Table of band gap and effective hole mass for crystals that contain tantalum

I have now computed band gap and effective hole mass for 6 crystals that contain tantalum with AM05, running SIESTA, and the results are collected in the following table. For the structures I used geometries previously relaxed with PBEsol. Mean atomic masses follow from the formulas alone. They are not output of the calculations.

| crystal | structure | band gap (eV) | mean atomic mass (u) | hole mass (mₑ) |
|---|---|---|---|---|
| YTaO4 | P2/c | 3.93 | 56 | 1.9 |
| Li2TaNbO6 | R-3 | 2.74 | 38 | 1.8 |
| LiTaO3 | R-3c | 3.16 | 47 | 1.7 |
| TaVO5 | P2_1/m | 1.51 | 45 | 2.5 |
| K4TaAlCl12 | R-3m | 1.15 | 44 | 2.1 |
| TaInO4 | P2/c | 3.53 | 60 | 2.0 |

Of the crystals in the table, YTaO4 has the largest band gap (3.93 eV) and K4TaAlCl12 the smallest band gap (1.15 eV). Broadly, a crystal with a higher mean atomic mass also has a larger band gap in these results. The trend fails for TaVO5 and Li2TaNbO6. TaVO5 leads in mean atomic mass, 45 u to 38 u, and yet its band gap of 1.51 eV is smaller than the 2.74 eV of Li2TaNbO6.

As is usual for AM05, the calculated band gaps are likely smaller than measured ones.